## The volume per atom and density of states near the Fermi level of crystals that contain cobalt from calculation

Using SIESTA, I obtained the volume per atom and density of states near the Fermi level of 16 crystals that contain cobalt at the PW91 level. These calculated values are listed in the table. The mean atomic mass column requires no calculation, as it is determined by the formula of each crystal.

| crystal | structure | mean atomic mass (u) | volume per atom (Å³) | DOS within 0.2 eV of the Fermi level (states/eV per atom) |
|---|---|---|---|---|
| LaCo5 | P6/mmm | 72.26 | 14.520 | 1.650 |
| ZrHfCoP | P2_1/m | 89.91 | 16.509 | 0.772 |
| Al2CoRu | I4/mmm | 53.49 | 12.737 | 0.536 |
| Co3Cu3Sn2 | R-3m | 75.61 | 13.945 | 0.679 |
| CoPd | R-3m | 82.68 | 13.365 | 1.147 |
| CoRuSi2 | P4/mmm | 54.04 | 11.880 | 0.488 |
| CoSi2 | I4/mmm | 38.37 | 12.209 | 0.388 |
| CoNi2IrSi4 | Pm | 60.11 | 12.910 | 0.365 |
| CoNiSi4 | R-3m | 38.33 | 13.196 | 0.206 |
| LaNbCoAu | Amm2 | 121.93 | 21.221 | 0.949 |
| Co2PI | P-6m2 | 68.94 | 16.283 | 0.862 |
| Co3NiSi3Ge | Pm | 49.05 | 12.370 | 0.463 |
| Co2Ni2Si3Ge | Pm | 49.02 | 12.481 | 0.369 |
| CoNiSi2 | Pmn2_1 | 43.45 | 12.077 | 0.339 |
| Nb2AlCo | F-43m | 67.93 | 15.601 | 1.198 |
| CoAs | NiAs type | 66.93 | 14.041 | 0.730 |

On the whole, the mean atomic mass rises with the density of states near the Fermi level: where the density of states near the Fermi level is higher, the mean atomic mass is mostly higher too. I find a departure from this tendency in Nb2AlCo and ZrHfCoP. The density of states near the Fermi level is 1.198 states/eV per atom for Nb2AlCo and 0.772 states/eV per atom for ZrHfCoP, so it is higher for Nb2AlCo, yet the mean atomic mass of Nb2AlCo, 67.93 u, is lower than the 89.91 u of ZrHfCoP. The comparison of LaCo5 with LaNbCoAu runs against the tendency too: the density of states near the Fermi level is higher for LaCo5 (1.650 states/eV per atom) than for LaNbCoAu (0.949 states/eV per atom), but the mean atomic mass of LaCo5 (72.26 u) is lower than the 121.93 u I calculate for LaNbCoAu.